**Calculated substitution energy, change in volume per atom, maximum gap near the Fermi level and distance to the site's neighbours across zinc-doped crystals**

Below are calculated substitution energy, change in volume per atom, maximum gap near the Fermi level and distance to the site's neighbours for 14 zinc-doped crystals. The calculations used PBEsol and ran in the unnamed code.

| crystal | crystal structure | defect | substitution energy (eV) | change in volume (%) | max. gap near the Fermi level (eV) | mean distance to neighbours (Å) |
|---|---|---|---|---|---|---|
| CdTe | wurtzite | Zn-doped, cell of 36 atoms | 0.0 | -1.1 | 0.705 | 2.655 |
| Al8SbAs7 | C2 | Zn-doped, cell of 32 atoms | 1.1 | -0.3 | 1.106 | 2.474 |
| MgGa2GeN4 | I-4 | Zn-doped, cell of 40 atoms | 2.4 | 0.3 | 1.754 | 1.997 |
| Li7TaO6 | R3 | Zn-doped, cell of 28 atoms | 3.9 | 3.8 | 3.196 | 2.100 |
| LiHS | Ama2 | Zn-doped, cell of 48 atoms | 3.1 | -1.5 | 3.093 | 2.344 |
| GaCuSiSe4 | I-4 | Zn-doped, cell of 35 atoms | 0.6 | -0.2 | 1.467 | 2.434 |
| Sr2NbAlO6 | Fm-3m | Zn-doped, cell of 40 atoms | 6.2 | 1.3 | 2.878 | 1.988 |
| TiAl2O5 | Cmcm | Zn-doped, cell of 48 atoms | 6.1 | 1.2 | 2.824 | 2.034 |
| GaIn3AsP3 | Cm | Zn-doped, cell of 32 atoms | 0.5 | -1.7 | 0.480 | 2.385 |
| CdCN2 | R-3m | Zn-doped, cell of 32 atoms | -0.2 | -2.6 | 2.083 | 2.208 |
| Al6Ge5 | R-3c | Zn-doped, cell of 44 atoms | 0.3 | -0.3 | 0.304 | 2.576 |
| TaNbAl2O8 | Cm | Zn-doped, cell of 36 atoms | 6.2 | 1.5 | 3.319 | 2.032 |
| GeO2 | P3_121 | Zn-doped, cell of 27 atoms | 5.4 | 1.1 | 2.811 | 1.866 |
| AlAgHg2S4 | I-42m | Zn-doped, cell of 40 atoms | -0.3 | 0.1 | 0.457 | 2.370 |

At the top for change in volume per atom stands Zn-doped Li7TaO6, with 3.8 %. At the bottom stands Zn-doped CdCN2, with -2.6 %. Sort the crystals by substitution energy, and the change in volume per atom mostly climbs along with it. Not every crystal fits. Zn-doped LiHS has a higher substitution energy than Zn-doped AlAgHg2S4, 3.1 eV against -0.3 eV. Yet its change in volume per atom is smaller, -1.5 % against 0.1 %. On average, the change in volume per atom is 1.8 % for the 5 crystals that contain oxygen, and -0.8 % for the others. Two points about the defects. They are neutral, and their energies are for atoms exchanged with the pure elements.